Table of bulk modulus, elastic constant C44 and elastic constant C33 for crystals that contain titanium

The table lists 15 crystals that contain titanium together with their bulk modulus, elastic constant C44 and elastic constant C33. All values were calculated with PET-OMat-S in UPET.

| crystal | bulk modulus (GPa) | C44 (GPa) | C33 (GPa) |
|---|---|---|---|
| K2TiMoO6 (P4/mmm) | 149.5 | 96 | 245 |
| HfTi6C7 (R-3m) | 238.8 | 168 | 438 |
| TiPtSi4 (R-3m) | 121.1 | 62 | 248 |
| Ti2Al2Cu (R3m) | 98.6 | 36 | 217 |
| Ti2CuIr (P4/mmm) | 169.1 | 84 | 208 |
| BaTi2Sb2S (P4/mmm) | 57.8 | 21 | 72 |
| TiTa4N5 (P-6m2) | 319.9 | 173 | 737 |
| Ti7Nb2 (P-6m2) | 117.7 | 22 | 231 |
| TiNiBi2S6 (R3) | 55.8 | 25 | 64 |
| Ti4CN3 (I4/mmm) | 262.0 | 166 | 495 |
| TiSi3C4 (P-4m2) | 188.8 | 55 | 331 |
| TiSn3Se4S4 (R3m) | 36.4 | 20 | 73 |
| TiTa2Co9 (P4/mmm) | 216.9 | 161 | 300 |
| TiTaAl2 (P4/mmm) | 128.8 | 113 | 167 |
| Ba2TiTaO6 (P4/mmm) | 158.0 | 94 | 257 |

Of all the crystals, TiTa4N5 has the highest elastic constant C44, with 173 GPa. At the other end stands TiSn3Se4S4, with 20 GPa. The bulk modulus and the elastic constant C44 go roughly hand in hand here. A higher bulk modulus generally comes with a higher elastic constant C44. An example against the trend is TiSi3C4 compared with TiTaAl2. With 188.8 GPa against 128.8 GPa, TiSi3C4 has the higher bulk modulus. Its elastic constant C44, however, is lower: 55 GPa against 113 GPa. Some crystals here contain sulfur, namely 3 of them. Their elastic constant C44 averages 22 GPa. The rest average 102 GPa.